**Crystals of four elements: mean nearest-neighbour distance and formation energy**

Calculated values of mean nearest-neighbour distance and formation energy for 9 crystals of four elements follow. Method: LDA, program: Quantum ESPRESSO. Unlike the other columns, mean atomic mass follows directly from the formula.

| crystal | mean nearest-neighbour distance (Å) | formation energy (eV/atom) | mean atomic mass (u) |
|---|---|---|---|
| CdAu2SiTe4 (I-42m) | 2.617 | −0.023 | 131 |
| Ta2W3C2N3 (Pm) | 2.177 | −0.843 | 98 |
| ZrHfTa2Si4 (Pm) | 2.510 | −0.715 | 93 |
| TiAlIrRu (F-43m) | 2.595 | −0.981 | 92 |
| Cd4PbSeS4 (I-4m2) | 2.537 | −0.557 | 86 |
| Ga3SbAsP (Imm2) | 2.433 | −0.234 | 73 |
| Cs2Al2Br3F3 (R3m) | 2.419 | −2.266 | 62 |
| InGaZnO4 (R3m) | 1.961 | −1.961 | 45 |
| YSc2AlN4 (Pmmm) | 2.154 | −1.952 | 33 |

The mean nearest-neighbour distance ranges from 1.961 Å for InGaZnO4 to 2.617 Å for CdAu2SiTe4. Where the mean atomic mass is higher, the mean nearest-neighbour distance is usually larger too. Ta2W3C2N3 and Cd4PbSeS4 go against this: Ta2W3C2N3 has the higher mean atomic mass (98 u against 86 u), yet its mean nearest-neighbour distance is smaller, 2.177 Å against 2.537 Å.